We calculate the ionisation energy and band gap of 11 films with (001) faces with PBEsol, using GPAW 26.7.0, and collect the results below.

```
crystal,crystal structure,film,ionisation energy (eV),band gap (eV)
KSbO2(001),C2/c,9.2 Å,4.46,1.9
SiGe4(001),C2/m,"8.5 Å, H-capped",4.80,1.3
CaF2(001),Pnma,13.9 Å,7.67,6.6
TiO2(001),P4_2/mnm,5.9 Å,6.86,2.7
NaBH4(001),P4_2/nmc,14.5 Å,6.71,5.8
CaBr2(001),Pnnm,6.5 Å,6.22,4.1
NaSb(001),P2_1/c,5.5 Å,3.67,1.2
HfSO(001),P2_13,8.4 Å,5.12,2.1
CsCl(001),rock salt,3.4 Å,5.69,4.5
LiSbS2(001),C2/c,8.2 Å,4.48,0.4
Al2Si2O7(001),C2/c,8.8 Å,6.94,4.8
```

In general, where the band gap is larger, the ionisation energy is higher too. Compare CsCl(001) and TiO2(001). The band gap of CsCl(001) is larger, 4.5 eV against 2.7 eV, yet its ionisation energy of 5.69 eV is lower than the 6.86 eV of TiO2(001). At 7.67 eV, the ionisation energy of CaF2(001) is the highest in the set. NaSb(001) has the lowest, 3.67 eV. Splitting the table, the 3 crystals that contain antimony give a mean ionisation energy of 4.20 eV, the remaining ones 6.25 eV.